# Computed product of resistivity and mean free path, minimum optical phonon frequency and entropy at 298 K for crystals of two elements

We computed the product of resistivity and mean free path, minimum optical phonon frequency and entropy at 298 K of 8 crystals of two elements at the PBEsol level in VASP, and the table gathers the values.

| crystal | structure | resistivity × mean free path (×10⁻¹⁶ Ω m²) | min. optical phonon at Γ (cm⁻¹) | entropy at 298 K (J/(K·mol of atoms)) |
|---|---|---|---|---|
| LiIr | WC type | 7.93 | 193.8 | 27.1 |
| Ag3Sn | Cu3Au type | 9.35 | 89.4 | 46.1 |
| Li3Cu | Cu3Au type | 10.76 | 193.1 | 27.7 |
| YZn5 | P6/mmm | 14.22 | 61.9 | 37.4 |
| NbC | WC type | 6.97 | 502.5 | 19.5 |
| VNi3 | I4/mmm | 11.63 | 214.0 | 26.7 |
| NiBi | NiAs type | 8.73 | 96.3 | 41.4 |
| Pt3Sn | Cu3Au type | 30.53 | 91.1 | 43.5 |

Crystals with a higher entropy at 298 K mostly show a lower minimum optical phonon frequency, although not every pair need follow this. The trend does not hold for Pt3Sn and YZn5. Although the entropy at 298 K of Pt3Sn is higher (43.5 J/(K·mol of atoms) versus 37.4 J/(K·mol of atoms)), its minimum optical phonon frequency (91.1 cm⁻¹) is higher than that of YZn5 (61.9 cm⁻¹). The minimum optical phonon frequency ranges from 61.9 cm⁻¹ for YZn5 to 502.5 cm⁻¹ for NbC.